For 8 crystals of space group P-6m2, the mean nearest-neighbour distance and density were obtained from GFN1-xTB calculations carried out with tblite 0.8.0, and the results are collected in the following table. Unlike the other columns, the mean atomic mass is determined by the formula alone and was not calculated.

| crystal | mean nearest-neighbour distance (Å) | mean atomic mass (u) | density (g/cm³) |
|---|---|---|---|
| RhRu9 | 2.68 | 101.3 | 11.9 |
| NiRu11 | 2.67 | 97.5 | 11.6 |
| NbW2MoS8 | 2.43 | 67.8 | 6.6 |
| Ti9Nb | 2.87 | 52.4 | 5.1 |
| SiGe3 | 2.48 | 61.5 | 4.3 |
| SnC11 | 1.63 | 20.9 | 3.1 |
| GeC7 | 1.60 | 19.6 | 2.8 |
| SiC11 | 1.53 | 13.4 | 2.2 |

- The mean nearest-neighbour distance ranges from 1.53 Å for SiC11 to 2.87 Å for Ti9Nb.
- As a rule, those crystals whose mean nearest-neighbour distance is larger also have a density that is higher.
- Not every crystal fits. Ti9Nb has a larger mean nearest-neighbour distance than NiRu11 (2.87 Å against 2.67 Å), but a lower density (5.1 g/cm³ against 11.6 g/cm³).